For 6 sheets that contain nickel, the band gap and net spin moment per atom were calculated with LDA. The calculations were run in CP2K 2026.2, and the results are collected in the table. The crystal structures had been relaxed with rev-vdW-DF2 before these calculations.

| crystal | band gap (eV) | net moment per atom (μB) |
|---|---|---|
| MnNiTe2 | 0.00 | 0.9 |
| MnNiSe2 | 0.00 | 0.8 |
| NiI2 | 0.17 | 0.7 |
| NiIBr | 0.22 | 0.7 |
| V2NiO6 | 0.64 | 0.2 |
| NiH2O2 | 1.11 | 0.4 |

The net spin moment per atom of MnNiTe2, 0.9 μB, is the largest value in the table. At the other end, 0.2 μB is obtained for V2NiO6. Band gap and net spin moment per atom tend to run in opposite directions: where the band gap is larger, the net spin moment per atom is mostly smaller. This does not hold for every pair. NiH2O2 has a larger band gap than V2NiO6 (1.11 eV against 0.64 eV), but a larger net spin moment per atom (0.4 μB against 0.2 μB).